# Computed formation energy and density for a set of crystals that contain calcium

The table lists the formation energy and density of 10 crystals that contain calcium, calculated with MACE-MPA-0+D3(BJ) in MACE.

| crystal | structure | formation energy (eV/atom) | density (g/cm³) |
|---|---|---|---|
| BaCaHf2O6 | I-42m | -3.59 | 7.6 |
| BaCaTi2O6 | P4/mmm | -3.32 | 5.0 |
| SrCaHfSnO6 | F-43m | -3.00 | 6.4 |
| Ca2ZrSnO6 | R3m | -2.88 | 4.6 |
| NaCaSiHO4 | P2_1 | -2.67 | 2.8 |
| CaSnO3 | Amm2 | -2.38 | 5.1 |
| CaGa4O7 | C2/c | -2.31 | 4.3 |
| CaSO4 | F-43m | -2.26 | 1.5 |
| Ca2TeSe | R-3m | -1.90 | 4.2 |
| Ca3H2I4 | I4/mmm | -1.29 | 3.1 |

The density and the formation energy tend to move in opposite directions across the table. Compare CaSnO3 and Ca2ZrSnO6: the formation energy is higher for CaSnO3 (-2.38 eV/atom as opposed to -2.88 eV/atom), yet the density of CaSnO3 is higher, at 5.1 g/cm³ against 4.6 g/cm³. In terms of formation energy, Ca3H2I4 comes top with -1.29 eV/atom and BaCaHf2O6 bottom with -3.59 eV/atom.